# Calculated effective hole mass, effective electron mass and band gap of crystals that contain magnesium

The following table gathers calculated values of the effective hole mass, effective electron mass and band gap for 10 crystals that contain magnesium. All of them come from mBJ calculations carried out in VASP 6.6.1. All structures were first relaxed with r2SCAN and then used as they were.

| crystal | structure | hole mass (mₑ) | electron mass (mₑ) | band gap (eV) |
|---|---|---|---|---|
| Mg3ZnCd2O6 | P1 | 1.9 | 0.4 | 3.09 |
| Mg3ZnSi2Ge2N8 | P1 | 1.8 | 0.3 | 4.33 |
| Mg2GaAgSe4 | Pmn2_1 | 1.4 | 0.2 | 2.69 |
| MgZn2GaInO6 | Pm | 1.4 | 0.4 | 2.39 |
| MgCdO2 | Pmmn | 1.4 | 0.3 | 2.77 |
| Mg3Zn5O8 | Pm | 1.3 | 0.4 | 3.10 |
| MgCdSeS | Pmm2 | 0.6 | 0.3 | 2.94 |
| MgCd2Se3 | Cmc2_1 | 0.6 | 0.2 | 2.50 |
| Mg3Zn2CdTe6 | Pm | 0.4 | 0.2 | 2.32 |
| MgAg2SnTe3S | Cc | 0.4 | 0.3 | 0.57 |

On the whole, the effective hole mass is larger in crystals whose band gap is larger, although not in every case. One exception is MgCdSeS: its band gap of 2.94 eV is larger than that of MgZn2GaInO6 (2.39 eV), but its effective hole mass, 0.6 mₑ, is smaller than the 1.4 mₑ of MgZn2GaInO6. The band gap is largest for Mg3ZnSi2Ge2N8 (4.33 eV) and smallest for MgAg2SnTe3S (0.57 eV).